Results for point defects in crystals that contain tin: outward shift of the neighbours and maximum shift of a host atom

Listed below are 11 point defects in crystals that contain tin together with their outward shift of the neighbours and maximum shift of a host atom, as obtained from calculations with PBE in VASP.

```
crystal      crystal structure                                               defect  mean outward shift of neighbours (Å)  max. shift of a host atom (Å)
TiSn3Se2S6                  Cm  Sn vacancy (next to 5 S and 1 Se), cell of 23 atoms                                 −0.15                           1.06
Si2Ge3Sn                  P3m1                         Sn vacancy, cell of 23 atoms                                 −0.38                           0.59
CdMoSnO6                  P312                          O vacancy, cell of 26 atoms                                  0.28                           0.31
Sn4Pb2Se3S3                 Pm           Sn vacancy (site 1 of 4), cell of 23 atoms                                  0.09                           0.30
Si7Sn                    P-43m   Sn-on-Si antisite (next to 4 Si), cell of 32 atoms                                  0.18                           0.18
Si2SnC3                   P3m1                         Sn vacancy, cell of 23 atoms                                  0.04                           0.18
GeSn3O8                   Cmmm            O vacancy (site 3 of 3), cell of 23 atoms                                 −0.06                           0.17
Sn3N4                    Fd-3m           Sn vacancy (4-fold site), cell of 27 atoms                                  0.15                           0.15
GaNi6Sn                  P-6m2           Ni vacancy (site 2 of 2), cell of 23 atoms                                 −0.02                           0.12
CdPt2Sn                  P-6m2                         Sn vacancy, cell of 31 atoms                                  0.04                           0.06
TiNiSn            half-Heusler                  Sn-on-Ti antisite, cell of 24 atoms                                  0.03                           0.06
```

Within this set, the maximum shift of a host atom shows no evident dependence on the outward shift of the neighbours.